The following table covers 10 crystals of space group C2 that contain oxygen and gives their Debye temperature, density, mean nearest-neighbour distance and longitudinal speed of sound as calculated with MACE-MPA-0 in MACE 0.3.16. These calculations do not establish that every crystal here can be made. Some exist only on paper.

| crystal | elastic Debye temperature (K) | density (g/cm³) | mean nearest-neighbour distance (Å) | longitudinal speed of sound (km/s) |
|---|---|---|---|---|
| SiC3O8 | 828.9 | 2.908 | 1.3919 | 8.061 |
| GeC3O8 | 678.0 | 3.479 | 1.4089 | 6.773 |
| SnC3O8 | 563.4 | 3.954 | 1.4209 | 6.173 |
| GeC2O6 | 688.7 | 3.698 | 1.4295 | 7.622 |
| KInP2O7 | 272.6 | 2.942 | 1.7131 | 3.845 |
| LaYSi2O7 | 458.6 | 4.241 | 1.7686 | 6.568 |
| ScInGe2O7 | 457.8 | 4.779 | 1.8298 | 6.485 |
| LuYSc2Ta4O16 | 408.3 | 7.793 | 1.9648 | 5.548 |
| LuSc5Ta2O14 | 525.1 | 6.189 | 2.0333 | 6.440 |
| Na8TiSn3O12 | 493.4 | 4.373 | 2.1627 | 5.869 |

The Debye temperature and the longitudinal speed of sound mostly increase together across the table. The trend fails for SnC3O8 against LaYSi2O7: SnC3O8 leads in Debye temperature (563.4 K against 458.6 K), but its longitudinal speed of sound is lower (6.173 km/s against 6.568 km/s).